Volume per atom and minimum optical phonon frequency, calculated with SevenNet-0 in SevenNet 0.13.0, for 11 crystals of space group Pmm2. Values are below.

| crystal | volume per atom (Å³) | min. optical phonon at Γ (cm⁻¹) |
|---|---|---|
| Ba3HfTi2O9 | 13.983 | -211.8 |
| CaSe3 | 25.975 | -119.1 |
| TiPbSeO2 | 18.424 | -86.2 |
| ZrNbPb2O6 | 14.588 | -75.8 |
| In4Ni6AuPd | 16.653 | -46.4 |
| ScNbPb2O6 | 14.724 | -43.4 |
| TiTaCo2 | 13.853 | 42.9 |
| PtRhMo2 | 15.210 | 63.7 |
| RbLiTa2O6 | 13.194 | 70.9 |
| ZrMoN2 | 11.155 | 126.7 |
| VMnNi6 | 11.083 | 133.9 |

Trend: larger volume per atom, lower minimum optical phonon frequency. It holds for most rows, not all. One case that does not fit: In4Ni6AuPd against Ba3HfTi2O9. The volume per atom of In4Ni6AuPd is larger (16.653 Å³ against 13.983 Å³). Its minimum optical phonon frequency is higher (-46.4 cm⁻¹ against -211.8 cm⁻¹). Similar volume per atom, different minimum optical phonon frequency: Ba3HfTi2O9 (13.983 Å³, -211.8 cm⁻¹) and TiTaCo2 (13.853 Å³, 42.9 cm⁻¹). In the phonon table, a negative frequency stands for an imaginary one. Such a mode means the structure is unstable as given.